Calculated values (PBEsol, VASP) of the extinction coefficient at 193 nm, median optical transition energy, refractive index and refractive index at 193 nm are tabulated for 9 crystals that contain carbon.

```
crystal    structure  extinction coefficient at 193 nm  median optical transition energy (eV)  long-wavelength refractive index  refractive index at 193 nm
ZnCN2           R-3m                              1.32                                    6.4                               2.2                         1.9
YScC3N6           Cm                              1.41                                    6.0                               2.3                         2.0
SiC      zinc blende                              1.98                                    7.1                               2.7                         4.6
SiC2N4         Pn-3m                              1.18                                    5.9                               1.6                         1.2
SiC             P3m1                              2.06                                    7.2                               2.7                         4.0
CuCSN         P6_3mc                              0.73                                    5.0                               2.2                         1.9
CuCNO         P6_3mc                              1.00                                    6.0                               2.1                         1.4
CdCN2           R-3m                              1.19                                    6.6                               2.1                         2.0
Mg2C3           Pnnm                              0.84                                    4.6                               2.4                         1.9
```

Split by whether they contain nitrogen, the crystals give mean refractive indices of 2.1 (6 crystals) and 2.6 (the rest). A higher refractive index at 193 nm tends to go with a higher refractive index, though not in every case. An exception is CdCN2: its refractive index at 193 nm is higher than that of Mg2C3 (2.0 against 1.9), yet its refractive index is lower (2.1 against 2.4).